Volume per atom and density of crystals of space group I-4m2 that contain nitrogen

Below are volume per atom and density for 9 crystals of space group I-4m2 that contain nitrogen. The values come from PBE calculations run in Quantum ESPRESSO.

| crystal | volume per atom (Å³) | density (g/cm³) |
|---|---|---|
| In3SbN2 | 21.59 | 6.336 |
| Ga3As2N | 19.16 | 5.388 |
| Ga2InAsN2 | 16.75 | 5.903 |
| GaCu2IN2 | 14.10 | 6.902 |
| Y2ScInN4 | 13.59 | 6.013 |
| YAl2Ga4SbN8 | 13.14 | 5.178 |
| YAl2Ga4AsN8 | 12.78 | 4.942 |
| Sc2GaInN4 | 11.55 | 5.939 |
| MnMoN | 11.10 | 8.221 |

MnMoN has the highest density in the table, 8.221 g/cm³. YAl2Ga4AsN8 has the lowest, 4.942 g/cm³. No clear link between density and volume per atom appears here. For reference: density equals mean atomic mass over volume per atom, times 1.6605 to convert u/Å³ to g/cm³. Averaged over the 6 crystals that contain gallium, the density comes to 5.709 g/cm³. Over the others it comes to 6.857 g/cm³.